### Mean nearest-neighbour distance, bulk modulus and Young's modulus for a set of crystals of space group Cm that contain sulfur

Each row of the table below is one of 16 crystals of space group Cm that contain sulfur. The columns give the mean nearest-neighbour distance, bulk modulus and Young's modulus, which we calculated with PET-OMat-S in UPET.

```json
[
  {"crystal": "Cu6SeS5", "mean nearest-neighbour distance (Å)": 2.233, "bulk modulus (GPa)": 78.2, "Young's modulus (GPa)": 61.54},
  {"crystal": "Zn4Be2Se3S3", "mean nearest-neighbour distance (Å)": 2.265, "bulk modulus (GPa)": 67.0, "Young's modulus (GPa)": 90.83},
  {"crystal": "Ti2Pt2SeS7", "mean nearest-neighbour distance (Å)": 2.367, "bulk modulus (GPa)": 48.0, "Young's modulus (GPa)": 66.81},
  {"crystal": "Cu2AuAsSe3S", "mean nearest-neighbour distance (Å)": 2.369, "bulk modulus (GPa)": 59.6, "Young's modulus (GPa)": 29.25},
  {"crystal": "Zn2SeS", "mean nearest-neighbour distance (Å)": 2.396, "bulk modulus (GPa)": 61.6, "Young's modulus (GPa)": 78.28},
  {"crystal": "MgZn2CdSeS3", "mean nearest-neighbour distance (Å)": 2.419, "bulk modulus (GPa)": 56.7, "Young's modulus (GPa)": 60.77},
  {"crystal": "Zn3Cd2Se2S3", "mean nearest-neighbour distance (Å)": 2.424, "bulk modulus (GPa)": 56.5, "Young's modulus (GPa)": 63.03},
  {"crystal": "Ti4TeSe2S5", "mean nearest-neighbour distance (Å)": 2.459, "bulk modulus (GPa)": 41.1, "Young's modulus (GPa)": 55.20},
  {"crystal": "Mg3Cd3SeS5", "mean nearest-neighbour distance (Å)": 2.506, "bulk modulus (GPa)": 51.9, "Young's modulus (GPa)": 47.99},
  {"crystal": "MgCdSeS", "mean nearest-neighbour distance (Å)": 2.529, "bulk modulus (GPa)": 49.0, "Young's modulus (GPa)": 44.76},
  {"crystal": "Mg6Se5S", "mean nearest-neighbour distance (Å)": 2.544, "bulk modulus (GPa)": 45.9, "Young's modulus (GPa)": 41.47},
  {"crystal": "Mg3Hg3Se5S", "mean nearest-neighbour distance (Å)": 2.582, "bulk modulus (GPa)": 44.1, "Young's modulus (GPa)": 40.53},
  {"crystal": "Ag4TeSeS4", "mean nearest-neighbour distance (Å)": 2.610, "bulk modulus (GPa)": 61.0, "Young's modulus (GPa)": 46.97},
  {"crystal": "CdAg2SnTe3S", "mean nearest-neighbour distance (Å)": 2.644, "bulk modulus (GPa)": 37.8, "Young's modulus (GPa)": 34.02},
  {"crystal": "Cd6Te5S", "mean nearest-neighbour distance (Å)": 2.768, "bulk modulus (GPa)": 36.6, "Young's modulus (GPa)": 35.77},
  {"crystal": "MgPb4SeS4", "mean nearest-neighbour distance (Å)": 2.818, "bulk modulus (GPa)": 48.1, "Young's modulus (GPa)": 66.28}
]
```

Of all the crystals, MgPb4SeS4 had the largest mean nearest-neighbour distance (2.818 Å), while Cu6SeS5 had the smallest (2.233 Å). Next we compared the mean nearest-neighbour distance with the bulk modulus. Crystals with a larger mean nearest-neighbour distance mostly had a lower bulk modulus, though not in every case.

The trend breaks for Ag4TeSeS4 and Ti2Pt2SeS7. Although the mean nearest-neighbour distance of Ag4TeSeS4 is larger (2.610 Å, compared with 2.367 Å for Ti2Pt2SeS7), the bulk modulus of Ag4TeSeS4 is higher (61.0 GPa, compared with 48.0 GPa). MgPb4SeS4 was also an exception: its mean nearest-neighbour distance was larger than that of Ti4TeSe2S5 (2.818 Å against 2.459 Å), yet its bulk modulus was higher (48.1 GPa against 41.1 GPa).